### Calculated ionisation energy, electron affinity and minimum direct gap of films with (11-20) faces

Calculated with PBE0@PBE in GPAW, the ionisation energy, electron affinity and minimum direct gap of 13 films with (11-20) faces are set out below. Before these calculations, the crystal structures were relaxed with PBEsol.

```
crystal,crystal structure,film,ionisation energy (eV),electron affinity (eV),minimum direct gap (eV)
Pb2SeS(11-20),R-3m,8.5 Å,5.350,3.0,2.4
AlGa2AsP2(11-20),P3m1,9.8 Å,6.091,3.9,2.5
Ga3As2P(11-20),P3m1,9.9 Å,5.806,3.7,2.6
Sr2SO(11-20),R-3m,5.9 Å,5.059,1.7,3.3
ZnCdSeS(11-20),R3m,8.1 Å,6.931,3.5,3.5
ZnCdTe2(11-20),R3m,4.4 Å,6.238,2.6,3.6
Zn2SeS(11-20),R3m,5.8 Å,6.936,3.1,4.0
GaAlN2(11-20),R3m,6.3 Å,7.050,3.1,4.1
MgZnSe2(11-20),P3m1,6.1 Å,7.017,2.8,4.2
Si(11-20),P6_3/mmc,"3.8 Å, H-capped",6.435,1.9,4.6
LaYO3(11-20),P3m1,5.7 Å,5.405,0.8,4.9
LiAgCl2(11-20),R-3m,7.4 Å,7.439,2.5,5.0
Al2O3(11-20),R-3,9.6 Å,9.053,2.8,6.2
```

The ionisation energies and minimum direct gaps broadly rise together: crystals with a higher ionisation energy mostly show a larger minimum direct gap. One departure from the tendency involves ZnCdSeS(11-20) and LaYO3(11-20). Although ZnCdSeS(11-20) has the higher ionisation energy of the two, at 6.931 eV against 5.405 eV, its minimum direct gap of 3.5 eV is smaller than the 4.9 eV of LaYO3(11-20). Taking the 3 crystals that contain oxygen separately gives a mean minimum direct gap of 4.8 eV, while the remaining crystals average 3.6 eV.